# Surface energy and mean nearest-neighbour distance of films with (10-10) faces

Here the surface energy and mean nearest-neighbour distance of 15 films with (10-10) faces are shown. Each value was calculated in UPET, with PET-MAD-S 1.6 as the method.

```
crystal,crystal structure,film,surface energy (J/m²),mean nearest-neighbour distance (Å)
CsCdBr3(10-10),P6_3/mmc,6.6 Å,0.12,2.9532
InSb(10-10),wurtzite,11.9 Å,0.40,2.8020
Mg5Pb(10-10),P-62m,14.5 Å,0.77,3.1429
SrCaMg4(10-10),P6_3mc,16.5 Å,0.63,3.3020
WMo2(10-10),CdI2 type,3.8 Å,3.23,2.4355
TaN(10-10),P-62m,10.5 Å,3.46,2.0093
PdBi(10-10),NiAs type,3.7 Å,0.59,2.7540
CdCN2(10-10),R-3m,5.1 Å,1.10,1.4481
Mg(10-10),hcp,5.5 Å,0.69,3.0993
CaLi2(10-10),P6_3/mmc,10.6 Å,0.53,3.2261
BaCu(10-10),P6_3/mmc,3.9 Å,0.65,2.6791
TiTa2C3(10-10),P-3m1,10.8 Å,4.05,2.0814
NbN(10-10),NiAs type,7.8 Å,2.34,2.1566
BP(10-10),wurtzite,13.8 Å,1.70,1.9268
Mg2Sn(10-10),P-62m,9.7 Å,0.57,3.0415
```

A larger mean nearest-neighbour distance mostly goes with a lower surface energy in this table, but not in every case. An exception to this tendency is formed by SrCaMg4(10-10) and CsCdBr3(10-10). The mean nearest-neighbour distance of SrCaMg4(10-10) is larger (3.3020 Å against 2.9532 Å), yet its surface energy (0.63 J/m²) is higher than that of CsCdBr3(10-10) (0.12 J/m²). A second case of this kind is given by Mg5Pb(10-10) and InSb(10-10). The mean nearest-neighbour distance is 3.1429 Å for Mg5Pb(10-10) and 2.8020 Å for InSb(10-10), so it is larger for Mg5Pb(10-10). The surface energy, however, is 0.77 J/m² for Mg5Pb(10-10) and 0.40 J/m² for InSb(10-10), which means that it is higher for Mg5Pb(10-10).